**Calculated lattice parameter c, volume per atom and density of crystals of space group P4_2/nmc that contain oxygen**

For 9 crystals of space group P4_2/nmc that contain oxygen, the table lists lattice parameter c, volume per atom and density as calculated at the MACE-MPA-0 level in MACE 0.3.16.

<table>
<tr><th>crystal</th><th>c (Å)</th><th>volume per atom (Å³)</th><th>density (g/cm³)</th></tr>
<tr><td>Li6CdO4</td><td>4.8003</td><td>10.213</td><td>3.2</td></tr>
<tr><td>NaClO4</td><td>6.2743</td><td>14.811</td><td>2.3</td></tr>
<tr><td>Li6HgO4</td><td>4.8304</td><td>10.460</td><td>4.4</td></tr>
<tr><td>ZrO2</td><td>5.3101</td><td>11.762</td><td>5.8</td></tr>
<tr><td>TiO2</td><td>5.4496</td><td>10.471</td><td>4.2</td></tr>
<tr><td>SnO2</td><td>5.4689</td><td>11.766</td><td>7.1</td></tr>
<tr><td>Li6CoO4</td><td>4.6921</td><td>9.331</td><td>2.7</td></tr>
<tr><td>Li6ZnO4</td><td>4.7025</td><td>9.340</td><td>2.8</td></tr>
<tr><td>HfO2</td><td>5.2360</td><td>11.251</td><td>10.4</td></tr>
</table>

Where the volume per atom is larger, the lattice parameter c tends to be larger too. ZrO2 goes against this. Its volume per atom is larger than that of TiO2 (11.762 Å³ against 10.471 Å³), yet its lattice parameter c is smaller (5.3101 Å against 5.4496 Å). Replacing one element by the next in its group lowers the lattice parameter c at every step (TiO2 5.4496 Å, ZrO2 5.3101 Å, HfO2 5.2360 Å). Averaged over the 4 crystals that contain lithium, the lattice parameter c is 4.7563 Å. For the rest it is 5.5478 Å.